**Computed minimum direct gap and bulk modulus of crystals of two elements**

In SIESTA, we ran WC calculations on 19 crystals of two elements. The table holds the resulting minimum direct gap and bulk modulus.

| crystal | minimum direct gap (eV) | bulk modulus (GPa) |
|---|---|---|
| HfC (zinc blende) | 0.19 | 168.8 |
| SnO2 (rutile) | 0.30 | 178.1 |
| ZrC (zinc blende) | 0.48 | 158.4 |
| Cu2O (Pn-3m) | 0.51 | 131.2 |
| CdSe2 (Pa-3) | 0.79 | 61.4 |
| SnC (zinc blende) | 0.85 | 122.3 |
| ZnSe2 (Pa-3) | 0.89 | 77.1 |
| ZnO (P4_2/mnm) | 0.94 | 134.8 |
| CdS (wurtzite) | 1.28 | 69.4 |
| Li3As (P6_3/mmc) | 1.70 | 38.0 |
| Li3Sb (P6_3/mmc) | 1.74 | 29.6 |
| SrS2 (I4/mcm) | 1.88 | 55.8 |
| Mg2Si (antifluorite) | 1.93 | 58.9 |
| RbH (rock salt) | 2.74 | 10.5 |
| LiH (rock salt) | 2.86 | 38.1 |
| Li2S (P6_3/mmc) | 3.32 | 45.8 |
| HfO2 (rutile) | 3.82 | 232.4 |
| SiC (wurtzite) | 3.83 | 218.9 |
| BeO (zinc blende) | 7.37 | 256.4 |

For these crystals, knowing the bulk modulus tells you little about the minimum direct gap. If you split the table into the 5 crystals that contain oxygen and the rest, the mean bulk modulus is 186.6 GPa for the first group and 82.4 GPa for the second.